Results for point defects in crystals that contain antimony: distance to the site's neighbours and change in volume per atom

For 7 point defects in crystals that contain antimony, the distance to the site's neighbours and change in volume per atom were computed with VASP using PBE+D3(BJ). The values are collected in the table below.

| crystal | crystal structure | defect | mean distance to neighbours (Å) | change in volume (%) |
|---|---|---|---|---|
| ScSbTe2Se | Cm | Sn-doped, cell of 30 atoms | 3.27 | 2.0 |
| TaSbSe2S2 | P-6m2 | 12.5% I | 3.13 | 4.9 |
| InSbTe3 | P-1 | Ge-doped, cell of 30 atoms | 3.00 | -0.8 |
| BiSbTe2 | P3m1 | In-doped, cell of 36 atoms | 2.90 | 0.0 |
| Sb2Te2Se | R-3m | P-doped, −0.8% biaxial strain in the (0001) plane, cell of 35 atoms | 2.85 | -0.7 |
| Sb2TeSeS | R3m | P-doped, −1.5% biaxial strain in the (0001) plane, cell of 35 atoms | 2.81 | -0.4 |
| BiSb3Te2Se4 | Pm | Si-doped, cell of 30 atoms | 2.44 | -1.9 |

The table shows a general tendency for the distance to the site's neighbours to rise with the change in volume per atom, even if individual crystals depart from it. The tendency is not without exceptions. Thus P-doped Sb2TeSeS has a larger change in volume per atom than Ge-doped InSbTe3 (-0.4 % against -0.8 %), yet its distance to the site's neighbours is smaller: 2.81 Å compared with 3.00 Å. Of the crystals listed, Sn-doped ScSbTe2Se has the largest distance to the site's neighbours, at 3.27 Å, and Si-doped BiSb3Te2Se4 the smallest, at 2.44 Å.